Table of mean nearest-neighbour distance and surface energy for films that contain silicon

Calculated mean nearest-neighbour distance and surface energy of 8 films that contain silicon (PET-MAD-S 1.6, UPET 0.3.1).

```json
[
  {"crystal": "Mg6SiSn2(001)", "crystal structure": "Immm", "film": "7.0 Å", "mean nearest-neighbour distance (Å)": 2.7943, "surface energy (J/m²)": 0.8},
  {"crystal": "WSi2(001)", "crystal structure": "I4/mmm", "film": "15.6 Å", "mean nearest-neighbour distance (Å)": 2.5663, "surface energy (J/m²)": 2.2},
  {"crystal": "HfSi(001)", "crystal structure": "Pnma", "film": "10.4 Å", "mean nearest-neighbour distance (Å)": 2.5330, "surface energy (J/m²)": 2.4},
  {"crystal": "MoSi2(0001)", "crystal structure": "P6_222", "film": "4.4 Å", "mean nearest-neighbour distance (Å)": 2.4965, "surface energy (J/m²)": 2.0},
  {"crystal": "HfTiSi4(001)", "crystal structure": "C2/m", "film": "14.5 Å", "mean nearest-neighbour distance (Å)": 2.4959, "surface energy (J/m²)": 1.9},
  {"crystal": "TiVSi2Ge2(110)", "crystal structure": "F222", "film": "4.1 Å", "mean nearest-neighbour distance (Å)": 2.4445, "surface energy (J/m²)": 1.3},
  {"crystal": "OsSi(001)", "crystal structure": "P2_13", "film": "4.8 Å", "mean nearest-neighbour distance (Å)": 2.4023, "surface energy (J/m²)": 2.8},
  {"crystal": "CoPdSi2(001)", "crystal structure": "P2_1", "film": "9.2 Å", "mean nearest-neighbour distance (Å)": 2.3241, "surface energy (J/m²)": 1.3}
]
```

These entries show no clear dependence of the mean nearest-neighbour distance on the surface energy. Of all entries, Mg6SiSn2(001) has the largest mean nearest-neighbour distance and CoPdSi2(001) the smallest mean nearest-neighbour distance, at 2.7943 Å and 2.3241 Å.